**Crystals of space group R3: transverse speed of sound, effective hole mass and Poisson's ratio**

Calculated values of the transverse speed of sound, effective hole mass and Poisson's ratio for 10 crystals of space group R3 are collected in the table. The calculations used PBEsol in the unnamed plane-wave code.

| crystal | transverse speed of sound (km/s) | hole mass (mₑ) | Poisson's ratio |
|---|---|---|---|
| Si13C | 5.3 | 0.30 | 0.230 |
| Zn4Si3GeO12 | 4.8 | 2.09 | 0.264 |
| Al3InO6 | 4.8 | 2.11 | 0.270 |
| Sc3InO6 | 4.0 | 2.17 | 0.314 |
| LuAl2GaO6 | 3.7 | 1.79 | 0.297 |
| ScAlIn2O6 | 3.7 | 1.54 | 0.310 |
| Al3InS6 | 3.6 | 0.65 | 0.294 |
| NaZr2BiO6 | 3.1 | 2.88 | 0.272 |
| AlGa2InS6 | 2.9 | 0.61 | 0.332 |
| TaNbAg2O6 | 2.2 | 1.76 | 0.391 |

Looking at the effective hole mass column, the largest value belongs to NaZr2BiO6 (2.88 mₑ) and the smallest to Si13C (0.30 mₑ). For these crystals, the Poisson's ratio does not follow the effective hole mass in any clear way. The effective hole mass of LuAl2GaO6 (1.79 mₑ) is close to that of TaNbAg2O6 (1.76 mₑ). Their Poisson's ratio, however, differs clearly: 0.297 for LuAl2GaO6, 0.391 for TaNbAg2O6.

Whether each of these crystals can be made is not shown by calculations of this kind, and a few of them exist only on paper.